Listed below are 8 point defects in crystals that contain selenium with their distance to the site's neighbours and change in volume per atom, all calculated in UPET with PET-MAD-S 1.6.

<table>
<tr><th>crystal</th><th>crystal structure</th><th>defect</th><th>mean distance to neighbours (Å)</th><th>change in volume (%)</th></tr>
<tr><td>Cu3SbSe4</td><td>I-42m</td><td>S-doped, cell of 32 atoms</td><td>2.326</td><td>−0.973</td></tr>
<tr><td>ZnCd2Se3</td><td>P3m1</td><td>Mg-doped, cell of 36 atoms</td><td>2.612</td><td>0.745</td></tr>
<tr><td>Ir2Se3</td><td>Pbcn</td><td>6.25% Co</td><td>2.448</td><td>−0.687</td></tr>
<tr><td>In2Cu2Se3S</td><td>C2</td><td>16.7% Cl</td><td>2.898</td><td>2.482</td></tr>
<tr><td>Ge3PbTe2SeS</td><td>Pm</td><td>Br-doped, cell of 32 atoms</td><td>3.187</td><td>2.315</td></tr>
<tr><td>CuSe2</td><td>Pnnm</td><td>Cd-doped, cell of 24 atoms</td><td>2.766</td><td>3.433</td></tr>
<tr><td>Zn5Se2S3</td><td>R3m</td><td>6.67% Ga</td><td>2.369</td><td>0.676</td></tr>
<tr><td>Cd3Se2S</td><td>Cm</td><td>8.33% Br</td><td>2.891</td><td>0.675</td></tr>
</table>

A larger change in volume per atom mostly goes with a larger distance to the site's neighbours. Mg-doped ZnCd2Se3 has a larger change in volume per atom than Cd3Se2S with 8.33% Br (0.745 % against 0.675 %). Its distance to the site's neighbours, at 2.612 Å, is nevertheless smaller than the 2.891 Å of Cd3Se2S with 8.33% Br. Likewise, Cd-doped CuSe2 does not follow the tendency relative to Br-doped Ge3PbTe2SeS. Its change in volume per atom is larger (3.433 % against 2.315 %), and its distance to the site's neighbours is nevertheless smaller (2.766 Å against 3.187 Å). Cd-doped CuSe2 has the largest change in volume per atom in the table (3.433 %). The smallest belongs to S-doped Cu3SbSe4 (−0.973 %).